Calculations with PBE in VASP gave the mean nearest-neighbour distance and density of 17 crystals that contain antimony. The table shows the results. The column for mean atomic mass does not come from the calculations. It is taken from the formula.

| crystal | mean atomic mass (u) | mean nearest-neighbour distance (Å) | density (g/cm³) |
|---|---|---|---|
| B2SbN (R3m) | 39 | 1.790 | 5.31 |
| Ag5HgSbO6 (P-31c) | 74 | 2.131 | 8.12 |
| Na2Ca6BiSbO12 (R-3) | 37 | 2.173 | 4.39 |
| AuSbO2 (P4mm) | 88 | 2.193 | 9.45 |
| Ga2B2Sb2AsP (Pm) | 64 | 2.247 | 5.19 |
| AlGa3Sb2P2 (I2_12_12_1) | 68 | 2.491 | 4.47 |
| InNi2Sb (Pmn2_1) | 88 | 2.564 | 8.56 |
| Ni5CuSb2 (Amm2) | 75 | 2.573 | 9.38 |
| AlGa6Sb7 (Cm) | 93 | 2.692 | 5.12 |
| GaIn5Sb5P (Cm) | 107 | 2.720 | 5.29 |
| CdHgSbCl (P3m1) | 118 | 2.740 | 5.44 |
| AlIn3Sb4 (Pm) | 107 | 2.794 | 5.11 |
| TaNbSb2 (Imm2) | 129 | 2.803 | 10.03 |
| In6Sb5As (P-4m2) | 114 | 2.832 | 5.38 |
| LaSbTe (P4/nmm) | 129 | 3.214 | 6.83 |
| K5AuSb2 (R-3m) | 79 | 3.264 | 3.48 |
| Ba2AgSb (Heusler) | 126 | 3.616 | 5.75 |

The mean nearest-neighbour distance ranges from 1.790 Å for B2SbN to 3.616 Å for Ba2AgSb. In most cases, a higher mean atomic mass comes with a larger mean nearest-neighbour distance. CdHgSbCl and K5AuSb2 go against this trend. CdHgSbCl has the higher mean atomic mass of the two, 118 u against 79 u. Yet its mean nearest-neighbour distance is smaller: 2.740 Å against 3.264 Å. AuSbO2 and Ni5CuSb2 are another exception. AuSbO2 has the higher mean atomic mass, with 88 u against 75 u. Yet its mean nearest-neighbour distance is smaller than that of Ni5CuSb2, with 2.193 Å against 2.573 Å.